In this example, 10 crystals that contain zinc are compared. Their maximum zone-centre phonon frequency without LO shift, minimum optical phonon frequency and volume per atom were calculated with CHGNet 0.3.0+D3(BJ), using the chgnet package. The column of mean atomic mass was not produced by the calculations. It is simply worked out from the formula.

| crystal | structure | max. phonon at Γ, no LO shift (cm⁻¹) | min. optical phonon at Γ (cm⁻¹) | volume per atom (Å³) | mean atomic mass (u) |
|---|---|---|---|---|---|
| ZnCdTe2 | P3m1 | 155 | 16.01 | 31.149 | 108.2 |
| ZnTe | P6_3mc | 164 | 14.76 | 28.283 | 96.5 |
| ZnHgSeS | P3m1 | 269 | 32.05 | 24.208 | 94.3 |
| ZnCdSe2 | P3m1 | 191 | 32.62 | 25.464 | 83.9 |
| ZnCdSeS | P3m1 | 262 | 54.38 | 23.894 | 72.2 |
| CdZnS2 | P3m1 | 292 | 39.56 | 22.146 | 60.5 |
| Zn2SeS | P-4m2 | 266 | 87.66 | 20.974 | 60.4 |
| Zn2SeS | P3m1 | 281 | 20.05 | 21.099 | 60.4 |
| MgZnSeS | P3m1 | 307 | 54.42 | 22.562 | 50.2 |
| ZnS | wurtzite | 278 | 85.35 | 19.545 | 48.7 |

The highest minimum optical phonon frequency in the table is found for Zn2SeS (P-4m2) (87.66 cm⁻¹), and the lowest minimum optical phonon frequency for ZnTe (14.76 cm⁻¹). A higher minimum optical phonon frequency mostly goes with a lower mean atomic mass in this table, but not in every case. The trend does not hold everywhere. Compared with Zn2SeS (P3m1), ZnCdSeS has a higher minimum optical phonon frequency (54.38 cm⁻¹ against 20.05 cm⁻¹), but its mean atomic mass is higher (72.2 u against 60.4 u). The table can be split into the 7 crystals that contain sulfur and the rest. The mean minimum optical phonon frequency is 53.35 cm⁻¹ for the first group and 21.13 cm⁻¹ for the second.

Some of the crystals considered here exist only on paper, and calculations of this kind cannot show whether all of them can be made.